## Films that contain carbon compared by work function and density of states near the Fermi level

Here 11 films that contain carbon are set side by side by their work function and density of states near the Fermi level. Every value was computed with LDA using VASP 6.6.1. These calculations started from structures already relaxed with r2SCAN.

```
crystal	crystal structure	film	work function (eV)	DOS within 0.2 eV of the Fermi level (states/eV per atom)
Zr2NbCN2(010)	Imm2	6.8 Å	3.172	0.305
LiC6(10-10)	P6/mmm	7.5 Å	5.746	0.320
ZrTa2C3(11-20)	P-3m1	9.6 Å	4.000	0.360
HfTi2CN2(010)	Imm2	6.5 Å	3.408	0.363
Ta2NbCN2(010)	Amm2	18.3 Å	4.785	0.372
Zr2TaC3(10-10)	P-3m1	5.6 Å	3.793	0.386
LiMoC2(11-20)	R-3m	9.2 Å	4.878	0.400
MoSiC2(11-20)	P3m1	4.6 Å	4.867	0.504
NbVC(11-20)	P3m1	7.5 Å	3.733	0.784
PaC2(001)	I4/mmm	15.2 Å	4.744	0.998
Y2C(11-20)	R-3m	8.9 Å	2.944	1.058
```

Knowing the density of states near the Fermi level of a crystal here says little about its work function, as the two do not follow each other in any clear way. Averaged over the 3 crystals that contain nitrogen, the density of states near the Fermi level comes to 0.347 states/eV per atom. The remaining crystals average 0.601 states/eV per atom. Zr2NbCN2(010) has the lowest density of states near the Fermi level in the table (0.305 states/eV per atom), and Y2C(11-20) the highest (1.058 states/eV per atom).